Each of the 7 crystals of three elements in the table was calculated with GLLB-SC using GPAW, and the columns give their effective hole mass, minimum direct gap and effective electron mass. These calculations start from structures relaxed with PBEsol, not with the method used for the properties themselves.

| crystal | structure | hole mass (mₑ) | minimum direct gap (eV) | electron mass (mₑ) |
|---|---|---|---|---|
| RbLiS | P4/nmm | 1.3 | 6.15 | 0.380 |
| InBO3 | R-3c | 1.7 | 5.74 | 0.459 |
| Al5GaN6 | P3m1 | 0.9 | 5.45 | 0.320 |
| PbIF | P4/nmm | 1.1 | 3.53 | 0.394 |
| Cd4SiS6 | Cc | 1.4 | 3.01 | 0.233 |
| SiGe5C6 | P31m | 0.5 | 1.21 | 0.343 |
| Pb4SeS3 | Pm | 0.1 | 0.83 | 0.199 |

Of the crystals listed, InBO3 has the largest effective electron mass, 0.459 mₑ, and Pb4SeS3 the smallest, 0.199 mₑ. On the whole, the minimum direct gap is larger where the effective electron mass is larger.

An exception is found in InBO3 and RbLiS, where the crystal with the larger effective electron mass, InBO3 (0.459 mₑ against 0.380 mₑ), has the smaller minimum direct gap, 5.74 eV against 6.15 eV. Averaged over the 3 crystals that contain sulfur, the effective electron mass is 0.271 mₑ. For the remaining crystals the mean is 0.379 mₑ.